For 17 films with (11-20) faces, minimum direct gap and electron affinity were computed at the HSE06 level with VASP 6.6.1, as listed below. Before the calculations, each structure was relaxed using PBEsol.

```
crystal             crystal structure                    film  minimum direct gap (eV)  electron affinity (eV)
MgSnO3(11-20)                     R-3                   7.9 Å                    2.884                    5.03
In2AsP(11-20)                     R3m                   6.3 Å                    1.403                    4.37
Mg3Te2S(11-20)                  P-3m1                   6.0 Å                    0.680                    4.20
AlGa2As3(11-20)                  P3m1                  10.1 Å                    1.779                    4.14
AlGaSbAs(11-20)                  P3m1                   8.4 Å                    1.911                    3.66
ScInTeS(11-20)                      –  7 Å, Te at the surface                    1.456                    3.57
ScInN2(11-20)                       –   8 Å, N at the surface                    0.912                    3.52
Al2SbP(11-20)                     R3m                   4.1 Å                    2.610                    3.46
Sn2SeS(11-20)                    R-3m                   4.1 Å                    2.033                    3.43
AlGaInP3(11-20)                  P3m1                   4.0 Å                    2.913                    3.41
MgHg2SeS2(11-20)                 P3m1                   4.2 Å                    3.321                    3.28
HgZnTe2(11-20)                    R3m                   4.4 Å                    2.493                    3.18
Ge(11-20)                    P6_3/mmc        10.0 Å, H-capped                    1.940                    3.15
SiGe3(11-20)                     P3m1         7.9 Å, H-capped                    2.500                    3.01
Pb2SeS(11-20)                    R-3m                   4.2 Å                    2.478                    2.95
CaCdAsBr(11-20)                 P-6m2                   9.6 Å                    2.184                    2.72
CsRb3CuIrC4(11-20)               P3m1                   5.5 Å                    0.501                    0.91
```

Knowing the electron affinity of an entry says little about its minimum direct gap in this table. MgHg2SeS2(11-20) has the largest minimum direct gap in the table, 3.321 eV, and CsRb3CuIrC4(11-20) the smallest, 0.501 eV. ScInN2(11-20) and Al2SbP(11-20) have nearly the same electron affinity, 3.52 eV and 3.46 eV, but clearly different minimum direct gaps, 0.912 eV and 2.610 eV.